Here we compare density, Fermi velocity and mean nearest-neighbour distance for 10 crystals of three elements. The values come from calculations with optB88-vdW, run in CP2K 2026.2. One column is different. The mean atomic mass comes from the formula, not from the calculations.

```
crystal  structure  density (g/cm³)  mean atomic mass (u)  mean Fermi velocity (×10⁵ m/s)  mean nearest-neighbour distance (Å)
TiWC           R3m             10.6                    81                           2.619                                 2.11
Hf2SiGe       C2/m             10.2                   114                           4.997                                 2.71
PdTeSe        P3m1              7.4                   104                           5.506                                 2.66
VWC2          Pmm2             10.8                    65                           2.927                                 2.16
TaNbB2      P4/mmm             10.0                    74                           5.352                                 2.31
HgPbTe2       R-3m              8.3                   166                           6.234                                 3.18
ZrWN2         R-3m             11.4                    76                           6.008                                 2.21
LaBC          I4mm              4.7                    54                           2.479                                 1.80
WMoC2         R-3m             12.0                    76                           5.992                                 2.18
TaWMo         P3m1             15.4                   154                           7.134                                 2.77
```

Look at mean nearest-neighbour distance and Fermi velocity side by side. A larger mean nearest-neighbour distance usually comes with a higher Fermi velocity. Not every crystal fits. Hf2SiGe has a larger mean nearest-neighbour distance than ZrWN2 (2.71 Å against 2.21 Å), but a lower Fermi velocity (4.997 ×10⁵ m/s against 6.008 ×10⁵ m/s). Look also at TaNbB2 and WMoC2. With 2.31 Å, TaNbB2 has the larger mean nearest-neighbour distance of the two, while WMoC2 has 2.18 Å. In Fermi velocity, though, TaNbB2 comes out lower, with 5.352 ×10⁵ m/s against 5.992 ×10⁵ m/s for WMoC2. Compare VWC2 with WMoC2. Their mean nearest-neighbour distance values, 2.16 Å and 2.18 Å, nearly match. Their Fermi velocity values, 2.927 ×10⁵ m/s and 5.992 ×10⁵ m/s, clearly do not.